# Calculated Fermi velocity, density and density of states near the Fermi level of crystals that contain hafnium

The table below lists the calculated Fermi velocity, density and density of states near the Fermi level of 6 crystals that contain hafnium. All values were obtained with PBEsol in Quantum ESPRESSO.

| crystal | structure | mean Fermi velocity (×10⁵ m/s) | density (g/cm³) | DOS within 0.2 eV of the Fermi level (states/eV per atom) |
|---|---|---|---|---|
| HfTa3 | P-6m2 | 3.7 | 15.96 | 1.34 |
| Hf2Pd | I4/mmm | 4.9 | 13.65 | 0.60 |
| HfTiCN | R3m | 6.7 | 9.74 | 0.29 |
| ZrHfSiGe | Pmmm | 4.1 | 8.59 | 0.43 |
| HfSiC2 | Pmm2 | 6.0 | 7.82 | 0.37 |
| HfCrN2 | P3m1 | 3.8 | 8.72 | 0.52 |

There is a broad tendency for the density to be higher in crystals whose density of states near the Fermi level is higher. Compare ZrHfSiGe with HfTiCN. The density of states near the Fermi level is higher for ZrHfSiGe (0.43 states/eV per atom against 0.29 states/eV per atom), but the density of ZrHfSiGe is lower (8.59 g/cm³ against 9.74 g/cm³). Of all the entries, HfTa3 reaches the highest density, 15.96 g/cm³, whereas HfSiC2 shows the lowest, 7.82 g/cm³.